Films that contain bismuth: electron affinity, band gap and ionisation energy

The table below gives the electron affinity, band gap and ionisation energy of 11 films that contain bismuth. All values were obtained from r2SCAN calculations carried out in the unnamed code. The crystal structures used in these calculations had previously been relaxed with PBEsol.

| crystal | crystal structure | film | electron affinity (eV) | band gap (eV) | ionisation energy (eV) |
|---|---|---|---|---|---|
| CuBiTeO(100) | P4/nmm | 8.0 Å | 3.6 | 0.2 | 3.9 |
| GeBi2Te2Se2(10-11) | R-3m | 3.6 Å | 4.2 | 0.3 | 4.5 |
| CuBiS2(100) | Pnma | 15.4 Å | 4.2 | 0.4 | 4.5 |
| Ge2BiSbTe5(010) | Cm | 12.1 Å | 4.0 | 0.6 | 4.6 |
| Ca4Bi2O(100) | I4/mmm | 4.7 Å | 2.5 | 0.8 | 3.3 |
| Ga2In2BiP3(010) | Cm | 10.2 Å | 4.0 | 0.9 | 4.9 |
| In5Bi2P3(100) | I-4m2 | 4.4 Å | 3.6 | 0.9 | 4.5 |
| Bi2Se3(010) | Pnma | 8.2 Å | 4.2 | 1.5 | 5.7 |
| In2Ag3BiO6(010) | C2/m | 15.3 Å | 3.3 | 1.8 | 5.1 |
| Bi2SeO2(100) | I4/mmm | 3.9 Å | 3.3 | 1.9 | 5.1 |
| AlBiO3(11-20) | R3c | 10.7 Å | 3.5 | 2.6 | 6.1 |

Values of the band gap range from 0.2 eV for CuBiTeO(100) to 2.6 eV for AlBiO3(11-20). In general, the ionisation energy tends to be higher where the band gap is larger. Ca4Bi2O(100) and GeBi2Te2Se2(10-11) depart from this pattern: with 0.8 eV against 0.3 eV, Ca4Bi2O(100) has the larger band gap, yet its ionisation energy of 3.3 eV is lower than the 4.5 eV found for GeBi2Te2Se2(10-11). Another departure from the tendency concerns In5Bi2P3(100) and Ge2BiSbTe5(010), with band gap values of 0.9 eV and 0.6 eV and ionisation energy values of 4.5 eV and 4.6 eV, respectively, so that the larger band gap is here accompanied by the lower ionisation energy. Of the crystals in the table, 3 contain tellurium. Their mean band gap is 0.4 eV, whereas the remaining crystals average 1.4 eV.